The density and maximum atomic spin moment of 8 crystals of space group R-3m are given below. These values come from calculations with PBEsol in Quantum ESPRESSO 7.5.

```json
[
  {"crystal": "CaMn4O8", "density (g/cm³)": 4.3, "max. spin moment of an atom (μB)": 2.12},
  {"crystal": "VOF", "density (g/cm³)": 5.0, "max. spin moment of an atom (μB)": 1.58},
  {"crystal": "MgCoO2", "density (g/cm³)": 5.2, "max. spin moment of an atom (μB)": 2.52},
  {"crystal": "Cr2SeO", "density (g/cm³)": 6.1, "max. spin moment of an atom (μB)": 3.12},
  {"crystal": "FeO", "density (g/cm³)": 6.5, "max. spin moment of an atom (μB)": 3.23},
  {"crystal": "CoO", "density (g/cm³)": 7.1, "max. spin moment of an atom (μB)": 2.30},
  {"crystal": "CoCu3", "density (g/cm³)": 9.4, "max. spin moment of an atom (μB)": 1.60},
  {"crystal": "Ti4FeCoIr2", "density (g/cm³)": 10.4, "max. spin moment of an atom (μB)": 1.27}
]
```

Look at the column for the density. Its largest entry, 10.4 g/cm³, is that of Ti4FeCoIr2. Its smallest entry, 4.3 g/cm³, is that of CaMn4O8. We look for a trend between the density and the maximum atomic spin moment. This table shows none. Some crystals here contain cobalt, namely 4 of them. Their density averages 8.0 g/cm³. The rest average 5.5 g/cm³.